# Summary of Fermi velocity and formation energy for crystals of three elements

For 8 crystals of three elements we calculated the Fermi velocity and formation energy with optB88-vdW, running CP2K, and the results are summarised below.

```
crystal  structure  mean Fermi velocity (×10⁵ m/s)  formation energy (eV/atom)
Hf2SiGe       C2/m                            5.00                      -0.421
GePb2C       P-4m2                            4.07                       0.998
Zr2SiGe       C2/m                            3.87                      -0.555
NbSiC2       P-4m2                            3.26                       0.180
Ti2SiGe       C2/m                            3.16                      -0.434
ScBN2         Cmm2                            3.15                      -0.712
AlWC2         P3m1                            3.06                       0.126
AlRu2Mo    Heusler                            2.38                      -0.285
```

The highest Fermi velocity belongs to Hf2SiGe (5.00 ×10⁵ m/s), the lowest Fermi velocity to AlRu2Mo (2.38 ×10⁵ m/s). In this table there is no clear relation between formation energy and Fermi velocity. Averaged over the 4 crystals that contain germanium, the Fermi velocity is 4.03 ×10⁵ m/s. For the others it is 2.96 ×10⁵ m/s.